For 14 point defects in crystals that contain germanium, the outward shift of the neighbours and maximum shift of a host atom were calculated with Tersoff in LAMMPS 22 Jul 2025 and collected in the table below.

```
crystal  crystal structure                                                                        defect  mean outward shift of neighbours (Å)  max. shift of a host atom (Å)
Si4Ge                   Cm                                    Si vacancy (site 7 of 8), cell of 29 atoms                                  0.22                           0.23
Si5Ge3                  Cm                                    Si vacancy (site 2 of 5), cell of 31 atoms                                  0.18                           0.25
Si6Ge                  R3m                                   Si vacancy (site 1 of 12), cell of 41 atoms                                  0.15                           0.26
Si3Ge                   Pm                                    Si vacancy (site 1 of 9), cell of 23 atoms                                  0.14                           0.16
SiGe                  P3m1                          Ge vacancy (next to 1 Ge and 3 Si), cell of 31 atoms                                  0.13                           0.14
SiGe7                 P3m1                                    Ge vacancy (site 2 of 7), cell of 31 atoms                                  0.09                           0.11
Si9Ge                   Cm                             Ge-on-Si antisite (site 2 of 9), cell of 30 atoms                                  0.03                           0.04
Si7Ge3                  C2                             Ge-on-Si antisite (site 3 of 4), cell of 30 atoms                                  0.03                           0.03
SiGe2                 C2/m  Ge-on-Si antisite, +0.5% biaxial strain in the (001) plane, cell of 36 atoms                                  0.03                           0.03
SiGe6                 R-3m                                           Ge-on-Si antisite, cell of 56 atoms                                  0.03                           0.03
SiGe3                 P3m1                             Ge-on-Si antisite (site 2 of 2), cell of 32 atoms                                  0.03                           0.03
Si3Ge5               P-43m                            Si-on-Ge antisite (next to 4 Ge), cell of 32 atoms                                 -0.03                           0.03
Si2Ge                 C2/m                                    Si vacancy (site 3 of 4), cell of 71 atoms                                 -0.59                           2.47
Si2Ge3                 R3m                                    Si vacancy (site 3 of 4), cell of 29 atoms                                 -0.59                           2.46
```

Sorting the crystals by maximum shift of a host atom left their values of outward shift of the neighbours without any clear pattern.